### Electron affinity and surface energy of films that contain yttrium from calculation

Listed below are 12 films that contain yttrium with their electron affinity and surface energy, all calculated with PBEsol in VASP 6.6.1.

<table>
<tr><th>crystal</th><th>crystal structure</th><th>film</th><th>electron affinity (eV)</th><th>surface energy (J/m²)</th></tr>
<tr><td>YSc2AlN4(010)</td><td>Cm</td><td>7.9 Å</td><td>2.9</td><td>2.64</td></tr>
<tr><td>Y2Si3N4O3(100)</td><td>P-42_1m</td><td>11.4 Å</td><td>3.0</td><td>2.60</td></tr>
<tr><td>YCoO3(11-20)</td><td>R-3c</td><td>10.7 Å</td><td>5.1</td><td>1.33</td></tr>
<tr><td>YSc2N3(010)</td><td>Immm</td><td>6.9 Å</td><td>3.3</td><td>1.22</td></tr>
<tr><td>Y2ScAlO6(11-20)</td><td>P-6m2</td><td>7.0 Å</td><td>1.9</td><td>1.13</td></tr>
<tr><td>LiYS2(11-20)</td><td>R-3m</td><td>5.8 Å</td><td>3.2</td><td>1.10</td></tr>
<tr><td>YSc2InN4(100)</td><td>I-4m2</td><td>9.2 Å</td><td>2.8</td><td>1.04</td></tr>
<tr><td>YVO4(110)</td><td>I4_1/amd</td><td>10.1 Å</td><td>4.8</td><td>0.80</td></tr>
<tr><td>NaLiY2Se4(010)</td><td>C2/m</td><td>8.1 Å</td><td>3.0</td><td>0.76</td></tr>
<tr><td>YH2Cl(11-20)</td><td>P6/mmm</td><td>11.4 Å</td><td>3.6</td><td>0.58</td></tr>
<tr><td>NaYBi(100)</td><td>I4/mmm</td><td>4.8 Å</td><td>2.7</td><td>0.57</td></tr>
<tr><td>YAgTe2(100)</td><td>P-42_1m</td><td>17.3 Å</td><td>4.6</td><td>0.52</td></tr>
</table>

- At 5.1 eV, the electron affinity of YCoO3(11-20) is the largest listed. Y2ScAlO6(11-20) sits at the other end with 1.9 eV.
- Comparing surface energy with electron affinity across the entries reveals no clear pattern.
- Mean electron affinity: 2.7 eV for the 4 crystals that contain scandium, 3.8 eV for the others.